**Point defects in crystals that contain tellurium, maximum gap near the Fermi level, maximum shift of a host atom and defect formation energy from calculation**

For 8 point defects in crystals that contain tellurium, maximum gap near the Fermi level, maximum shift of a host atom and defect formation energy were computed at the r2SCAN+rVV10 level using VASP 6.6.1 and are summarized in the table.

| crystal | crystal structure | defect | max. gap near the Fermi level (eV) | max. shift of a host atom (Å) | defect formation energy (eV) |
|---|---|---|---|---|---|
| WMoTeSe3 | P3m1 | W-on-Se antisite (site 3 of 3), cell of 24 atoms | 0.635 | 0.14 | 6.11 |
| WMo3Te8 | Imm2 | Te vacancy (site 4 of 4), cell of 23 atoms | 0.311 | 0.13 | 3.07 |
| W2Mo2Te5Se3 | P3m1 | W-on-Mo antisite (site 1 of 2), cell of 36 atoms | 0.683 | 0.01 | 0.54 |
| Ge2Sb2Te5 | P-3m1 | Sb-on-Ge antisite, cell of 36 atoms | 0.219 | 0.14 | 0.42 |
| GeSb2Te4 | R3m | Sb-on-Ge antisite, cell of 28 atoms | 0.214 | 0.15 | 0.35 |
| W2Te2SeS | P3m1 | S-on-Se antisite, cell of 24 atoms | 0.570 | 0.03 | −0.44 |
| WMo3Te6Se2 | P3m1 | Se-on-Te antisite (site 5 of 6), cell of 36 atoms | 0.405 | 0.08 | −0.76 |
| W2TeSe3 | P3m1 | Se-on-Te antisite (site 1 of 2), cell of 36 atoms | 0.684 | 0.05 | −0.96 |

Among the listed crystals, maximum shift of a host atom is largest for the Sb-on-Ge antisite in GeSb2Te4 (0.15 Å) and smallest for the W-on-Mo antisite in W2Mo2Te5Se3 (0.01 Å). In most cases the maximum gap near the Fermi level is smaller where the maximum shift of a host atom is larger. For the W-on-Se antisite in WMoTeSe3 and the Se-on-Te antisite in WMo3Te6Se2 the trend does not hold: the W-on-Se antisite in WMoTeSe3 has the larger maximum shift of a host atom (0.14 Å, 0.08 Å for the Se-on-Te antisite in WMo3Te6Se2), and its maximum gap near the Fermi level of 0.635 eV is larger than the 0.405 eV of the Se-on-Te antisite in WMo3Te6Se2. For the subset of 5 crystals that contain selenium, the mean maximum shift of a host atom is 0.06 Å. For the remaining crystals it is 0.14 Å. The defect energies refer to neutral defects, with atoms exchanged with the pure elements.